### Distance to the site's neighbours and change in volume per atom for a set of point defects in crystals that contain aluminium

The distance to the site's neighbours and change in volume per atom given here for 10 point defects in crystals that contain aluminium are calculated values, obtained with MACE-MPA-0 in MACE.

| crystal | crystal structure | defect | mean distance to neighbours (Å) | change in volume (%) |
|---|---|---|---|---|
| Al4GaN5 | Imm2 | 10% C | 1.945 | 0.70 |
| AlGaAg2O4 | P-3m1 | Sn-doped, cell of 32 atoms | 2.077 | 2.36 |
| Y3AlO6 | R3 | Co-doped, cell of 40 atoms | 2.084 | 1.27 |
| AlB2AsP2 | Cm | Ge-doped, +3% biaxial strain in the (10-10) plane, cell of 24 atoms | 2.091 | 0.04 |
| Al2SiO5 | P-1 | Cd-doped, cell of 32 atoms | 2.202 | 4.86 |
| Al2CuO4 | spinel | S-doped, cell of 28 atoms | 2.267 | 3.41 |
| GaAlN2 | P3m1 | 25% Pb | 2.272 | 6.34 |
| AlInP2 | P-4m2 | Cd-doped, cell of 32 atoms | 2.582 | 1.37 |
| AlP | zinc blende | 3.7% Te | 2.651 | 1.27 |
| SrAl4 | I4/mmm | 12.5% Ge | 2.660 | −1.08 |

Within this set, the distance to the site's neighbours gives no clear indication of the change in volume per atom.